For 12 crystals that contain oxygen, I give the minimum direct gaps below. These are calculated values, obtained with HSEsol as implemented in VASP. Before these calculations, all structures were relaxed with PBEsol. Unlike the other columns, the mean atomic mass follows from the formula alone.

| crystal | minimum direct gap (eV) | mean atomic mass (u) |
|---|---|---|
| TiSi2SnO8 (P3) | 5.3 | 29.2 |
| Ba2NbInO6 (Fm-3m) | 5.2 | 57.8 |
| LiTa3O8 (Pmmn) | 4.5 | 56.5 |
| HfGeO4 (P-42_1m) | 4.2 | 52.5 |
| KLiTaNbO6 (R3) | 4.2 | 41.6 |
| Sr2ZrTiO6 (P4/mmm) | 3.6 | 41.0 |
| LaYO3 (P-6m2) | 3.5 | 55.2 |
| Ti2SnPb3O9 (P4mm) | 3.3 | 65.3 |
| HfTiSn2O6 (I4mm) | 3.1 | 56.0 |
| PbBiClO2 (Cmcm) | 2.9 | 96.7 |
| V2SbAsO8 (P1) | 2.3 | 35.5 |
| In2O3 (P-3m1) | 2.1 | 55.5 |

Sorting by mean atomic mass does not bring the minimum direct gap into any recognisable order. Of all entries, TiSi2SnO8 shows the largest minimum direct gap, 5.3 eV. At the other end is In2O3, with 2.1 eV. The mean atomic mass hardly differs between LaYO3 (55.2 u) and In2O3 (55.5 u), while the minimum direct gap does, at 3.5 eV against 2.1 eV.